The following table gives calculated values for the lattice parameter a and shear modulus of 6 crystals of space group Imma that contain lead. The calculations were carried out in UPET 0.3.1 with PET-OMAD-S. The mean atomic mass is included for comparison. It is fixed by the formula and is not a computed result.

```
crystal,a (Å),mean atomic mass (u),shear modulus (GPa)
MgSn2PbTe4,8.8386,122.42,22.8
Pb2SeS,8.4939,131.36,23.9
Ti2CdPb,8.1851,103.84,38.2
InRuPb,6.1792,141.03,35.9
Pb4Se3S,6.0573,137.22,22.0
MgPtPb,5.6286,142.19,33.4
```

In most cases, a crystal whose mean atomic mass is higher has a lattice parameter a that is smaller. Not every crystal fits this picture. For MgSn2PbTe4 the mean atomic mass is 122.42 u, which is higher than the 103.84 u of Ti2CdPb, but for Ti2CdPb the lattice parameter a is 8.1851 Å, and that of MgSn2PbTe4, 8.8386 Å, is larger. Of the crystals in the table, MgSn2PbTe4 has the largest lattice parameter a, 8.8386 Å, and MgPtPb has the smallest, 5.6286 Å.